**Computed defect formation energy and gap between filled and empty levels of selected point defects in crystals that contain silicon**

Below are the defect formation energy and gap between filled and empty levels of 9 point defects in crystals that contain silicon. All values were calculated with PBEsol in VASP.

| crystal | crystal structure | defect | defect formation energy (eV) | gap between filled and empty levels (eV) |
|---|---|---|---|---|
| SiC | wurtzite | C vacancy, cell of 47 atoms | 4.89 | 0.00 |
| Si6Ge3Sn2C | P1 | Ge vacancy (next to 1 C), cell of 35 atoms | 0.85 | 0.00 |
| Si5GeSn2 | Amm2 | Sn-on-Ge antisite, cell of 32 atoms | 0.48 | 0.00 |
| Si4Ge7Sn | P3m1 | Ge vacancy (site 2 of 7), cell of 35 atoms | 0.71 | 0.00 |
| Si2Ge3Sn | P3m1 | Si-on-Ge antisite (site 4 of 6), cell of 48 atoms | 0.06 | 0.00 |
| SiGe | Cmc2_1 | Ge-on-Si antisite, +2.4% biaxial strain in the (10-10) plane, cell of 32 atoms | 0.01 | 0.07 |
| Si3Ge4Sn | Pmm2 | Si vacancy (site 2 of 2), cell of 31 atoms | 2.37 | 0.00 |
| SiSnSe2S2 | C2 | Si-on-Sn antisite, +3% biaxial strain in the (001) plane, cell of 30 atoms | -0.44 | 1.75 |
| SnSiO4 | Cmmm | Sn-on-Si antisite, +0.8% biaxial strain in the (001) plane, cell of 24 atoms | 3.24 | 2.13 |

The defect formation energy does not follow the gap between filled and empty levels in any clear way for these crystals.